Table of degree of spin polarisation near the Fermi level, formation energy, maximum atomic spin moment and density of states near the Fermi level for crystals that contain cobalt

Calculated values of the degree of spin polarisation near the Fermi level, formation energy, maximum atomic spin moment and density of states near the Fermi level for 14 crystals that contain cobalt are collected in the table. The calculations used PBEsol in Quantum ESPRESSO.

| crystal | structure | degree of spin polarisation (%) | formation energy (eV/atom) | max. spin moment of an atom (μB) | DOS within 0.2 eV of the Fermi level (states/eV per atom) |
|---|---|---|---|---|---|
| Co2Ni3Cu3 | P-4m2 | 70.70 | 0.0924 | 1.7 | 1.20 |
| FeCo3 | C2/c | 65.07 | 0.0267 | 2.5 | 0.92 |
| Co2NiRu | Cm | 10.55 | 0.1439 | 1.5 | 1.40 |
| LaCoSi | P4/nmm | 35.13 | -0.7064 | 0.4 | 0.52 |
| Fe2Co3Ni3 | P4mm | 59.24 | -0.0428 | 2.7 | 0.77 |
| AlCoRu | Cmcm | 18.74 | -0.1590 | 1.6 | 0.91 |
| LaCoCuGe2 | I-4m2 | 39.41 | -0.5427 | 0.9 | 0.74 |
| CoNi3Pd2 | C2 | 77.94 | 0.0828 | 2.0 | 1.38 |
| VCo2Ir2Ge | P-6m2 | 7.19 | -0.0580 | 0.9 | 0.92 |
| Al2Co2Ag | R-3m | 53.63 | -0.0164 | 1.4 | 0.88 |
| AlFeCoNi | P4mm | 57.35 | -0.2752 | 2.8 | 0.86 |
| FeCo2Pd | Pmm2 | 69.75 | 0.0767 | 2.7 | 0.91 |
| FeCo4 | I4/mmm | 62.09 | 0.0270 | 2.5 | 0.91 |
| Co2NiSi | Heusler | 54.42 | -0.3167 | 0.9 | 1.27 |

Co2NiRu has the highest density of states near the Fermi level in the table, 1.40 states/eV per atom, and LaCoSi the lowest, 0.52 states/eV per atom. On the whole, the density of states near the Fermi level is higher where the formation energy is higher. Against this tendency, Al2Co2Ag has a higher formation energy than Co2NiSi (-0.0164 eV/atom against -0.3167 eV/atom) and still a lower density of states near the Fermi level (0.88 states/eV per atom against 1.27 states/eV per atom). Splitting the table, the 6 crystals that contain nickel give a mean density of states near the Fermi level of 1.15 states/eV per atom and the remaining ones 0.84 states/eV per atom.